Table of mean nearest-neighbour distance, density and band gap for 11 crystals that contain gallium. The calculations were done in VASP 6.6.1 with TPSS.

| crystal | mean nearest-neighbour distance (Å) | density (g/cm³) | band gap (eV) |
|---|---|---|---|
| ScGa3O6 (Cm) | 1.891 | 5.105 | 2.75 |
| Al4GaInN6 (Pm) | 1.917 | 4.521 | 1.98 |
| Al3Ga2InN6 (Pm) | 1.927 | 4.957 | 1.79 |
| GaAlN2 (P4/nmm) | 2.039 | 5.753 | 2.06 |
| AlGaCo2 (Heusler) | 2.458 | 7.790 | 0.00 |
| GaFe3 (Fm-3m) | 2.467 | 8.517 | 0.00 |
| Ga3AlAs4 (P-43m) | 2.470 | 4.782 | 0.83 |
| AlGa2SbAs2 (P3m1) | 2.503 | 4.797 | 0.00 |
| Al3GaOs2 (C2) | 2.585 | 10.514 | 0.47 |
| GaIn5Sb3As3 (Cm) | 2.665 | 5.441 | 0.00 |
| Ga2TeSe (P4/mmm) | 3.017 | 6.297 | 0.00 |

Splitting the table: the 3 crystals that contain nitrogen average 1.94 eV in band gap, the rest 0.51 eV. Mean nearest-neighbour distance and band gap tend to move in opposite directions here: where the mean nearest-neighbour distance is larger, the band gap is mostly smaller. Not every pair follows it. For Al3GaOs2 the mean nearest-neighbour distance is 2.585 Å and for AlGaCo2 it is 2.458 Å, but the band gap of Al3GaOs2 (0.47 eV) is larger than that of AlGaCo2 (0.00 eV).